The table lists formation energy and mean nearest-neighbour distance for 8 crystals that contain silver. All values were calculated with r2SCAN in VASP.

| crystal | formation energy (eV/atom) | mean nearest-neighbour distance (Å) |
|---|---|---|
| AgInTe2 (P4/mmm) | −0.2348 | 2.9845 |
| CuAg11Sn4 (Fmm2) | 0.0358 | 2.9059 |
| NbAg7 (Im-3m) | 0.3978 | 2.8395 |
| CuAg5Sn6 (R-3) | 0.0916 | 2.7395 |
| ScInAg2S4 (P2/m) | −0.9606 | 2.4121 |
| MgAg2HgAs2S6 (P1) | −0.4195 | 2.3484 |
| Nb8Ag2O21 (C2/m) | −2.6639 | 1.9687 |
| InAgW2O8 (P2/c) | −1.9857 | 1.9094 |

No crystal here exceeds NbAg7 in formation energy, at 0.3978 eV/atom. None falls below Nb8Ag2O21, at −2.6639 eV/atom. The formation energy and the mean nearest-neighbour distance tend to rise together. Crystals with a higher formation energy mostly have a larger mean nearest-neighbour distance. Not every pair fits. For NbAg7, the formation energy is 0.3978 eV/atom, higher than the −0.2348 eV/atom of AgInTe2. Its mean nearest-neighbour distance of 2.8395 Å is smaller than the 2.9845 Å of AgInTe2.